We calculated minimum direct gaps for 8 crystals that contain platinum with PBE, using CP2K 2026.2, and put the results in the table below. Before any of this, the crystal structures were relaxed using PBEsol. The mean atomic mass follows directly from the chemical formula, so no calculation was needed for it.

| crystal | mean atomic mass (u) | minimum direct gap (eV) |
|---|---|---|
| Zr4Hf2Ni3Pt3Ge6 (P-4m2) | 106.61 | 0.48 |
| TiPtGe (half-Heusler) | 105.19 | 1.84 |
| CsRbPtI6 (F-43m) | 130.54 | 0.41 |
| Pt2GeCO2 (Pc) | 84.47 | 0.71 |
| PdPtSe2S2 (P2_1/c) | 87.26 | 0.66 |
| RbTlPtI6 (F-43m) | 138.48 | 0.20 |
| Li2PtH4 (I4/mmm) | 30.43 | 2.17 |
| Ti2Pt2SiGe (R3m) | 97.77 | 1.24 |

The largest minimum direct gap in the table belongs to Li2PtH4, at 2.17 eV, and the smallest to RbTlPtI6, at 0.20 eV. Minimum direct gap and mean atomic mass mostly pull in opposite directions in this table. One exception is TiPtGe against Pt2GeCO2: TiPtGe has the larger minimum direct gap (1.84 eV versus 0.71 eV), but its mean atomic mass is higher, 105.19 u versus 84.47 u.